Here you will find 10 crystals of space group R-3m that contain oxygen with their lattice thermal conductivity at 300 K and minimum optical phonon frequency, each value calculated using PBEsol as implemented in VASP.

| crystal | lattice thermal conductivity at 300 K (W/(m K)) | min. optical phonon at Γ (cm⁻¹) |
|---|---|---|
| B6O | 240.6 | 370.70 |
| InCuO2 | 26.5 | 123.55 |
| CaMgO2 | 15.0 | 209.03 |
| NaScO2 | 11.5 | 167.91 |
| Mg3ZnO4 | 11.2 | 126.22 |
| Mg3Zn2O5 | 9.5 | 91.58 |
| Mg3Cd2O5 | 7.4 | 72.13 |
| Mg2ZnCdO4 | 7.0 | 87.88 |
| KTlO2 | 4.5 | 103.61 |
| Ba2AgClO2 | 3.0 | 44.76 |

The minimum optical phonon frequency spans a range from 44.76 cm⁻¹ for Ba2AgClO2 up to 370.70 cm⁻¹ for B6O, which mark the lowest and highest values in the set. By and large, the lattice thermal conductivity at 300 K and the minimum optical phonon frequency rise together here: where the lattice thermal conductivity at 300 K is higher, the minimum optical phonon frequency is usually higher too. The trend does not hold for InCuO2 compared with NaScO2. Although InCuO2 has the higher lattice thermal conductivity at 300 K, 26.5 W/(m K) against 11.5 W/(m K), its minimum optical phonon frequency of 123.55 cm⁻¹ is lower than the 167.91 cm⁻¹ of NaScO2.